### Crystals of three elements: shear modulus, maximum zone-centre phonon frequency without LO shift and elastic constant C33

Calculations with SevenNet-l3i5 in SevenNet 0.13.0 gave the shear modulus, maximum zone-centre phonon frequency without LO shift and elastic constant C33 of 12 crystals of three elements. The table below shows the results.

```json
[
  {"crystal": "HfTi2C3", "structure": "I4/mmm", "shear modulus (GPa)": 171, "max. phonon at Γ, no LO shift (cm⁻¹)": 715.5, "C33 (GPa)": 510.26},
  {"crystal": "Sc4AlN5", "structure": "I4/mmm", "shear modulus (GPa)": 139, "max. phonon at Γ, no LO shift (cm⁻¹)": 733.5, "C33 (GPa)": 372.55},
  {"crystal": "CoNiRu", "structure": "I4mm", "shear modulus (GPa)": 91, "max. phonon at Γ, no LO shift (cm⁻¹)": 346.5, "C33 (GPa)": 297.08},
  {"crystal": "Al2CoRh", "structure": "P4/mmm", "shear modulus (GPa)": 72, "max. phonon at Γ, no LO shift (cm⁻¹)": 358.9, "C33 (GPa)": 244.77},
  {"crystal": "Ce2SnO6", "structure": "P-3m1", "shear modulus (GPa)": 59, "max. phonon at Γ, no LO shift (cm⁻¹)": 493.4, "C33 (GPa)": 226.19},
  {"crystal": "MgGa6Co6", "structure": "P6/mmm", "shear modulus (GPa)": 52, "max. phonon at Γ, no LO shift (cm⁻¹)": 309.4, "C33 (GPa)": 290.11},
  {"crystal": "ZrSiC2", "structure": "R3m", "shear modulus (GPa)": 51, "max. phonon at Γ, no LO shift (cm⁻¹)": 735.4, "C33 (GPa)": 268.88},
  {"crystal": "Al4NiCu", "structure": "P4/mmm", "shear modulus (GPa)": 41, "max. phonon at Γ, no LO shift (cm⁻¹)": 388.9, "C33 (GPa)": 137.60},
  {"crystal": "Pt2BC2", "structure": "I4/mmm", "shear modulus (GPa)": 34, "max. phonon at Γ, no LO shift (cm⁻¹)": 1237.3, "C33 (GPa)": 1004.65},
  {"crystal": "RbIn6Ni4", "structure": "P-6m2", "shear modulus (GPa)": 17, "max. phonon at Γ, no LO shift (cm⁻¹)": 185.7, "C33 (GPa)": 84.84},
  {"crystal": "BiAsS4", "structure": "I4_1/a", "shear modulus (GPa)": 9, "max. phonon at Γ, no LO shift (cm⁻¹)": 336.2, "C33 (GPa)": 61.29},
  {"crystal": "CuAu2Ge3", "structure": "P-3m1", "shear modulus (GPa)": 8, "max. phonon at Γ, no LO shift (cm⁻¹)": 201.8, "C33 (GPa)": 143.98}
]
```

The elastic constant C33 and the maximum zone-centre phonon frequency without LO shift tend to rise together. A higher elastic constant C33 usually goes with a higher maximum zone-centre phonon frequency without LO shift. MgGa6Co6 goes against this tendency when set beside Al4NiCu. Its elastic constant C33 is higher (290.11 GPa against 137.60 GPa). Its maximum zone-centre phonon frequency without LO shift is lower (309.4 cm⁻¹ against 388.9 cm⁻¹). The table holds 3 crystals that contain carbon. The mean elastic constant C33 is 594.60 GPa for these and 206.49 GPa for the rest. The lowest elastic constant C33 is found for BiAsS4, with 61.29 GPa. The highest is found for Pt2BC2, with 1004.65 GPa.